**Calculated work function and density of states near the Fermi level of films that contain nickel**

Below are r2SCAN+rVV10 values of work function and density of states near the Fermi level for 17 films that contain nickel, all calculated with VASP. Crystal structures were taken from earlier PBEsol relaxations.

| crystal | crystal structure | film | work function (eV) | DOS within 0.2 eV of the Fermi level (states/eV per atom) |
|---|---|---|---|---|
| Ni3S2(0001) | R32 | 7.0 Å | 5.389 | 0.98 |
| MgNi(110) | CsCl type | 10.6 Å | 4.157 | 0.49 |
| SrNi2Ge2(101) | I4/mmm | 3.8 Å | 4.686 | 0.35 |
| Ni2CuSn(010) | Ama2 | 9.2 Å | 4.664 | 0.69 |
| TiNiSi2(100) | Pmn2_1 | 3.8 Å | 4.599 | 0.52 |
| CoNiSi2(110) | P4/mmm | 11.8 Å | 4.917 | 0.54 |
| Ni3Bi4(001) | C2/m | 16.3 Å | 4.261 | 0.55 |
| NbNi3(100) | Pmmn | 6.3 Å | 4.817 | 0.46 |
| Al2NiPt(100) | P2_1 | 4.7 Å | 4.721 | 0.51 |
| LaZnNi(10-10) | P-62m | 18.5 Å | 2.762 | 0.72 |
| LaNi2Ge2(100) | I4/mmm | 8.3 Å | 3.990 | 0.59 |
| Al4Ni3Pt(110) | P4/mmm | 10.2 Å | 4.909 | 0.41 |
| Al6Ni5Cu(010) | Cmmm | 18.3 Å | 4.863 | 0.41 |
| VNi2(001) | Immm | 3.8 Å | 5.040 | 1.85 |
| Al5Ni2(100) | C2/m | 8.9 Å | 4.114 | 0.33 |
| NiAs(10-10) | – | 9 Å, As at the surface | 5.050 | 0.66 |
| Ni2IrRuSi4(110) | – | 8 Å, Ir at the surface | 5.074 | 0.46 |

Within these crystals, the work function gives little guide to the density of states near the Fermi level.